# Density and mean nearest-neighbour distance across a set of crystals that contain tantalum

For 11 crystals that contain tantalum the table gives density and mean nearest-neighbour distance. The numbers were calculated with PBE, run in GPAW. The mean atomic mass is not a calculated result. It follows directly from the formula.

```
crystal      structure  density (g/cm³)  mean atomic mass (u)  mean nearest-neighbour distance (Å)
Na2TaZnO4        P-6m2            5.130                  44.5                                2.041
TaSbO5              Pm            6.460                  54.7                                1.936
Sr2TaSnO6       P4/mmm            6.676                  57.1                                2.200
TiTaNbC3          I4mm            9.066                  59.6                                2.181
TaNb2N3         I4/mmm           10.515                  68.1                                2.176
HfTa2NbV2C4         Pc           10.524                  78.3                                2.146
TiTa2Co9         P-3m1           10.961                  78.3                                2.546
Hf2Ta3WC6           C2           13.943                  96.3                                2.234
HfTa3C2N2         P3m1           13.695                  96.7                                2.266
Ta5WC6            Cmmm           14.491                  96.7                                2.223
TiTa              Pmmn           10.591                 114.4                                2.780
```

On the whole, the crystals with a higher mean atomic mass are also the ones with a larger mean nearest-neighbour distance. HfTa2NbV2C4 breaks this: its mean atomic mass is higher than that of Sr2TaSnO6, 78.3 u against 57.1 u, yet its mean nearest-neighbour distance is smaller, 2.146 Å against 2.200 Å. A further case that does not fit is Ta5WC6 against TiTa2Co9. Here Ta5WC6 has the higher mean atomic mass, 96.7 u to 78.3 u, but its mean nearest-neighbour distance is smaller, 2.223 Å to 2.546 Å. Looking at mean nearest-neighbour distance, the range runs from 1.936 Å for TaSbO5 up to 2.780 Å for TiTa. Calculations of this kind cannot show whether each of these crystals can be made, and some of them exist only on paper.